In this example we computed the Poisson's ratio, Young's modulus, Debye temperature and longitudinal speed of sound of 6 crystals that contain copper. Every calculation used SOGGA and was run in VASP 6.6.1.

<table>
<tr><th>crystal</th><th>structure</th><th>Poisson's ratio</th><th>Young's modulus (GPa)</th><th>elastic Debye temperature (K)</th><th>longitudinal speed of sound (km/s)</th></tr>
<tr><td>CuSi2P3</td><td>Imm2</td><td>0.29</td><td>139.23</td><td>513.2</td><td>7.3</td></tr>
<tr><td>CuAgSi4P6</td><td>Cm</td><td>0.30</td><td>121.29</td><td>456.5</td><td>6.8</td></tr>
<tr><td>CaCuBi</td><td>P6_3mc</td><td>0.23</td><td>91.47</td><td>257.3</td><td>3.7</td></tr>
<tr><td>CaCuBi</td><td>half-Heusler</td><td>0.24</td><td>87.53</td><td>252.4</td><td>3.7</td></tr>
<tr><td>CaCuBi</td><td>Pnma</td><td>0.26</td><td>82.02</td><td>241.7</td><td>3.6</td></tr>
<tr><td>Mg2AlCuSe4</td><td>I-42m</td><td>0.36</td><td>50.63</td><td>251.8</td><td>4.6</td></tr>
</table>

The highest Debye temperature in the table belonged to CuSi2P3, with 513.2 K, and the lowest to CaCuBi (Pnma), with 241.7 K. As a rule, a higher Debye temperature went along with a higher Young's modulus in this table. The rule was a tendency, and it had exceptions. The trend breaks for Mg2AlCuSe4 and CaCuBi (Pnma). Although the Debye temperature of Mg2AlCuSe4 is higher (251.8 K, compared with 241.7 K for CaCuBi (Pnma)), the Young's modulus of Mg2AlCuSe4 is lower (50.63 GPa, compared with 82.02 GPa). With a Debye temperature of 252.4 K, CaCuBi (half-Heusler) was almost level with Mg2AlCuSe4 at 251.8 K. The Young's modulus, however, was 87.53 GPa for CaCuBi (half-Heusler) and 50.63 GPa for Mg2AlCuSe4.